The table below lists the maximum gap near the Fermi level and maximum shift of a host atom of 7 point defects in crystals that contain oxygen, all calculated with PBE in VASP.

```
crystal     crystal structure                                                                               defect  max. gap near the Fermi level (eV)  max. shift of a host atom (Å)
TaAsO5                 P4/nmm                                                    Ta interstitial, cell of 29 atoms                                 2.2                          1.222
BeO                  wurtzite           O interstitial, +2.4% biaxial strain in the (0001) plane, cell of 37 atoms                                 5.7                          0.692
SiGeSn2O8                Cmmm                                                     H interstitial, cell of 25 atoms                                 1.2                          0.289
Mg3Zn2CdO6                 Pm                                    Cd-on-Mg antisite (site 1 of 3), cell of 24 atoms                                 1.0                          0.228
SnO2                     Cmmm  Sn vacancy (site 2 of 2), −2.4% biaxial strain in the (110) plane, cell of 23 atoms                                 1.3                          0.068
HfO2                 P4_2/mnm                                                          O vacancy, cell of 23 atoms                                 2.4                          0.058
SiO2                 P4_12_12                                                     H interstitial, cell of 25 atoms                                 3.8                          0.033
```

The O interstitial in BeO has the largest maximum gap near the Fermi level here, 5.7 eV, while the Cd-on-Mg antisite in Mg3Zn2CdO6 has the smallest maximum gap near the Fermi level, 1.0 eV. Knowing the maximum shift of a host atom of a crystal here tells us little about its maximum gap near the Fermi level.